Computed band gap, mean nearest-neighbour distance and surface energy for films with (11-20) faces that contain sulfur

The table lists the band gap, mean nearest-neighbour distance and surface energy of 12 films with (11-20) faces that contain sulfur, calculated with LDA in VASP 6.6.1.

```
crystal	crystal structure	film	band gap (eV)	mean nearest-neighbour distance (Å)	surface energy (J/m²)
NaSmS2(11-20)	R-3m	4.0 Å	0.0	2.61	0.849
MgZn4S5(11-20)	R3m	3.8 Å	2.7	2.23	0.529
Pb2SeS(11-20)	R3m	8.4 Å	1.0	2.74	0.443
MgSnSeS(11-20)	R3m	7.8 Å	1.2	2.51	0.519
CdHgTeS(11-20)	P3m1	8.7 Å	1.0	2.54	0.226
Zr2HfS6(11-20)	P-3m1	9.3 Å	0.4	2.47	0.317
AgAuSeS(11-20)	R3m	8.0 Å	0.0	2.38	0.282
PbS(11-20)	NiAs type	12.2 Å	0.4	2.78	0.478
Zn4SeS3(11-20)	P3m1	3.8 Å	3.0	2.23	0.481
TiS(11-20)	WC type	6.4 Å	0.0	2.38	2.101
Cd2TeS(11-20)	P3m1	8.6 Å	1.5	2.53	0.293
Mg4Se3S(11-20)	R3m	10.3 Å	2.7	2.46	0.602
```

Within this set, the surface energy shows no consistent dependence on the mean nearest-neighbour distance. Of all entries, the surface energy is highest for TiS(11-20), at 2.101 J/m², and lowest for CdHgTeS(11-20), at 0.226 J/m².